**Change in volume per atom, distance to the site's neighbours and gap between filled and empty levels across a set of point defects in crystals that contain oxygen**

The table below lists the change in volume per atom, distance to the site's neighbours and gap between filled and empty levels of 8 point defects in crystals that contain oxygen. All values were calculated with PBEsol in the unnamed plane-wave code.

```
crystal    crystal structure                      defect  change in volume (%)  mean distance to neighbours (Å)  gap between filled and empty levels (eV)
SrSnO3                  Imma                     16.7% S                12.267                             2.48                                       1.1
TiO2                P4_2/mnm  Se-doped, cell of 48 atoms                 3.564                             2.42                                       1.4
YNbO4                   P2/c  Ca-doped, cell of 24 atoms                 0.885                             2.41                                       0.0
Mg2SiO4               spinel  Se-doped, cell of 28 atoms                 7.897                             2.13                                       2.1
SnSiO4                   I-4  Bi-doped, cell of 30 atoms                 6.375                             2.10                                       0.3
TiNiO3                   R-3  Nb-doped, cell of 40 atoms                 1.224                             2.00                                       0.0
MgSnO3                   R-3                      25% Al                -3.724                             1.95                                       0.0
Na3InP2O8               C2/m  Sn-doped, cell of 56 atoms                 3.193                             1.94                                       0.3
```

As a rule, crystals with a larger gap between filled and empty levels also have a larger change in volume per atom, though the rule does not hold in every case. We can see an exception when we compare Se-doped TiO2 with SrSnO3 with 16.7% S. Se-doped TiO2 has the larger gap between filled and empty levels (1.4 eV against 1.1 eV), and yet its change in volume per atom of 3.564 % is smaller than the 12.267 % of SrSnO3 with 16.7% S.